Work function and density of states near the Fermi level for a set of sheets that contain tantalum

The table below lists the work function and density of states near the Fermi level of 10 sheets that contain tantalum, all calculated with PBEsol in GPAW. These calculations start from structures that had already been relaxed with PBE.

\begin{tabular}{lrr}
\hline
crystal & work function (eV) & DOS within 0.2 eV of the Fermi level (states/eV per atom) \\
\hline
Ta3Se2S4 & 5.764 & 0.764 \\
TaMoTe4 & 5.028 & 0.737 \\
TaTe2 & 4.478 & 0.733 \\
TaO2 & 5.194 & 0.687 \\
TaWSe4 & 5.366 & 0.537 \\
Ta3Se4S2 & 4.839 & 0.509 \\
TaSnSe4 & 5.385 & 0.448 \\
TaMoS4 & 6.001 & 0.437 \\
ZrTaSe4 & 5.003 & 0.377 \\
ScTaTe2Se2 & 5.089 & 0.280 \\
\hline
\end{tabular}

In this table the work function and the density of states near the Fermi level show no clear relation to each other. The mean density of states near the Fermi level is 0.486 states/eV per atom over the 6 crystals that contain selenium and 0.648 states/eV per atom over the others. For TaMoTe4 and ZrTaSe4 the work function is practically the same (5.028 eV and 5.003 eV), whereas the density of states near the Fermi level comes out at 0.737 states/eV per atom and 0.377 states/eV per atom respectively.